Below are 9 crystals that contain oxygen with their effective electron mass and band gap. The values come from calculations with PBEsol, run in ABINIT. All calculations start from structures relaxed with PBE. The mean atomic mass was not calculated with the other values. It is taken from the formula.

| crystal | structure | electron mass (mₑ) | mean atomic mass (u) | band gap (eV) |
|---|---|---|---|---|
| BaTiO3 | cubic perovskite | 0.57 | 46.6 | 1.69 |
| In2Ge2O7 | Fd-3m | 0.16 | 44.3 | 0.98 |
| Sr2ZrTiO6 | P4/mmm | 0.61 | 41.0 | 2.28 |
| ScAl2BiO6 | R3 | 0.82 | 40.4 | 2.67 |
| Ga2Ge2O7 | Fd-3m | 0.16 | 36.1 | 0.76 |
| KNbO3 | cubic perovskite | 0.38 | 36.0 | 1.46 |
| SiGe2SnO8 | Cmm2 | 0.23 | 35.0 | 1.34 |
| ScAl2GaO6 | R3 | 0.42 | 26.5 | 4.13 |
| Al2O3 | Pnnm | 0.44 | 20.4 | 3.30 |

Of these crystals, 3 contain germanium. Their mean effective electron mass is 0.18 mₑ, against 0.54 mₑ for the others. The effective electron mass and the band gap tend to go together. A larger effective electron mass usually comes with a larger band gap. One exception is Sr2ZrTiO6 against ScAl2GaO6. Sr2ZrTiO6 has the larger effective electron mass (0.61 mₑ against 0.42 mₑ), but its band gap is smaller: 2.28 eV against 4.13 eV.